## Indium-doped crystals: substitution energy and distance to the site's neighbours

The table below lists substitution energy and distance to the site's neighbours for 9 indium-doped crystals, calculated with r2SCAN+D4 in the unnamed code.

```
crystal     crystal structure                      defect  substitution energy (eV)  mean distance to neighbours (Å)
Cs2TeCl6                Fm-3m  In-doped, cell of 36 atoms                      −1.6                           2.5349
ZnSiN2                 Pna2_1  In-doped, cell of 32 atoms                       3.2                           2.2096
Sr2Cu3O5                 Cmmm  In-doped, cell of 40 atoms                      −0.9                           2.0644
Zn3Cd2Se4S                R3m  In-doped, cell of 40 atoms                       1.2                           2.6014
Zn7TeSe2S4                R3m  In-doped, cell of 42 atoms                       1.9                           2.6978
LiAl                    Fd-3m  In-doped, cell of 32 atoms                       1.3                           2.8136
SiC                    P6_3mc  In-doped, cell of 32 atoms                       4.5                           2.1146
AlGaBAs3                 P3m1  In-doped, cell of 54 atoms                       0.7                           2.5320
SiS2                    I-42d  In-doped, cell of 48 atoms                       1.9                           2.4469
```

Substitution energy does not follow distance to the site's neighbours in any clear way across this table. The defects are neutral. Their energies are for atoms exchanged with the pure elements.